This section collects distance to the site's neighbours and change in volume per atom for 13 point defects in crystals that contain barium. The values are results of CHGNet 0.3.0 calculations carried out with the chgnet package.

```
crystal	crystal structure	defect	mean distance to neighbours (Å)	change in volume (%)
BaRuO3	P6_3/mmc	Sb-doped, cell of 30 atoms	2.0196	1.69
BaSrI2F2	R-3m	Cs-doped, cell of 24 atoms	3.6124	1.66
Ba3Ti2TaO9	Cmmm	Fe-doped, cell of 30 atoms	2.1885	1.63
Ba2YCu3O6	P4/mmm	8.33% C	1.6399	1.49
BaMg2Bi2	P-3m1	25% In, +1.5% biaxial strain in the (0001) plane	3.0589	0.98
BaCa2S3	P-3m1	As-doped, cell of 24 atoms	2.9665	0.86
BaClF	P4/nmm	Se-doped, cell of 24 atoms	3.3761	0.70
BaCuO2	Cmcm	6.25% N	1.8772	0.50
BaRh2As2	I4/mmm	25% Ru	2.4461	-0.27
Ba2Sr2RuMoO8	Amm2	Ca-doped, cell of 42 atoms	2.7374	-0.32
Ba3SiO5	I4/mcm	B-doped, cell of 72 atoms	1.5150	-0.91
BaSrZrTiO6	F-43m	Ga-doped, cell of 40 atoms	2.0596	-2.15
BaFe2S4	P6_322	Co-doped, cell of 28 atoms	2.1156	-4.33
```

Of all entries, Co-doped BaFe2S4 shows the smallest change in volume per atom, −4.33 %, and Sb-doped BaRuO3 the largest, 1.69 %. No clear connection between the distance to the site's neighbours and the change in volume per atom can be seen in these data.